Table of band gap, electron affinity and ionisation energy for films with (11-20) faces

This table covers 15 films with (11-20) faces. It gives their band gap, electron affinity and ionisation energy, calculated with PBEsol. The program was GPAW 26.7.0.

| crystal | crystal structure | film | band gap (eV) | electron affinity (eV) | ionisation energy (eV) |
|---|---|---|---|---|---|
| SrZn2Sb2(11-20) | P-3m1 | 4.5 Å | 1.22 | 3.07 | 4.286 |
| Ga3SbAs2(11-20) | P3m1 | 8.2 Å | 0.79 | 4.03 | 4.819 |
| AlGa2SbAs2(11-20) | P3m1 | 8.2 Å | 0.79 | 4.14 | 4.934 |
| AgAuI2(11-20) | R3m | 4.6 Å | 1.56 | 3.41 | 4.972 |
| MgSnAs2(11-20) | R3m | 8.6 Å | 0.59 | 4.54 | 5.128 |
| AlGa2BAs4(11-20) | P3m1 | 7.7 Å | 1.11 | 4.05 | 5.160 |
| Cd2HgTe2Se(11-20) | P3m1 | 6.7 Å | 1.22 | 4.02 | 5.242 |
| GaAgTeSe(11-20) | P3m1 | 9.6 Å | 0.79 | 4.49 | 5.276 |
| CdSnP2(11-20) | P3m1 | 6.2 Å | 0.15 | 5.15 | 5.297 |
| Zn2HgTe2Se(11-20) | P3m1 | 4.3 Å | 1.92 | 3.49 | 5.408 |
| B3AsP2(11-20) | P3m1 | 8.1 Å | 0.43 | 5.08 | 5.509 |
| Cd2AsCl(11-20) | P3m1 | 4.4 Å | 1.74 | 3.85 | 5.593 |
| Cd2PI(11-20) | R3m | 4.3 Å | 2.24 | 3.47 | 5.704 |
| RbKCl2(11-20) | R-3m | 11.3 Å | 4.33 | 1.38 | 5.714 |
| Zn2Cd2SeS3(11-20) | – | 8 Å, Se at the surface | 2.13 | 3.94 | 6.071 |

There is a negative tendency. Where the band gap is larger, the electron affinity is mostly smaller. Not every pair fits. For Zn2Cd2SeS3(11-20) the band gap is 2.13 eV and the electron affinity is 3.94 eV. For SrZn2Sb2(11-20) they are 1.22 eV and 3.07 eV. The electron affinity of Zn2Cd2SeS3(11-20) is larger, although its band gap is larger. Of the crystals listed, 3 contain phosphorus. Mean electron affinity: 4.57 eV. Mean for the remainder: 3.70 eV.